## Fluorine-doped crystals: change in volume per atom and distance to the site's neighbours

This screening covers 11 fluorine-doped crystals. For each crystal, the change in volume per atom and distance to the site's neighbours were computed at the PBE level using VASP.

\begin{tabular}{lrrrr}
\hline
crystal & crystal structure & defect & change in volume (\%) & mean distance to neighbours (Å) \\
\hline
TaNO & P2\_1/c & F-doped, cell of 24 atoms & 0.61 & 2.20 \\
Cd2SnO4 & Imma & F-doped, cell of 28 atoms & 1.66 & 2.38 \\
Ba2LaTaCu2O8 & P4/mmm & F-doped, cell of 28 atoms & 3.11 & 2.14 \\
Mg3ZnO4 & P2\_1/m & F-doped, cell of 32 atoms & 2.53 & 2.26 \\
CdO & P4\_2/mnm & F-doped, cell of 32 atoms & 1.27 & 2.43 \\
Ta3NbO10 & Cm & F-doped, cell of 28 atoms & 0.96 & 2.21 \\
Mg2Se3C2O3 & C2 & F-doped, cell of 30 atoms & 0.69 & 1.50 \\
ZnCr2O4 & I4\_1/amd & F-doped, cell of 28 atoms & 1.69 & 2.17 \\
BaTi2PbO6 & I4mm & F-doped, cell of 30 atoms & -6.03 & 2.16 \\
TeO2 & P4\_32\_12 & F-doped, cell of 24 atoms & 3.39 & 2.10 \\
Cu2O & Pn-3m & F-doped, cell of 24 atoms & 3.21 & 2.04 \\
\hline
\end{tabular}

Distance to the site's neighbours and change in volume per atom show no clear relation in this table.